**Survey of band gap and electron affinity across sheets that contain arsenic**

Listed below are the band gap and electron affinity of 10 sheets that contain arsenic, as obtained from calculations at the PBE level with GPAW.

```
crystal       band gap (eV)  electron affinity (eV)
BiAsTe2Se             0.689                     4.5
Bi2As4Te3Se6          0.704                     4.8
BiAsS3                1.012                     5.2
GeAs                  1.409                     3.8
SiGe5As3P3            1.518                     3.9
SiGeAsP               1.623                     3.9
SiAs                  1.712                     3.7
Si3AsP2               1.724                     3.9
As2Se2S               1.865                     3.7
As4SeS5               2.155                     3.8
```

Taking separately the 3 crystals that contain bismuth, one finds a mean electron affinity of 4.8 eV for them and of 3.8 eV for the rest. An inverse relation between electron affinity and band gap is apparent. Crystals whose electron affinity is larger generally have a smaller band gap, though not in every case. One departure from the trend concerns Si3AsP2 and GeAs. With 3.9 eV against 3.8 eV, Si3AsP2 has the larger electron affinity, but its band gap (1.724 eV) is larger than that of GeAs (1.409 eV).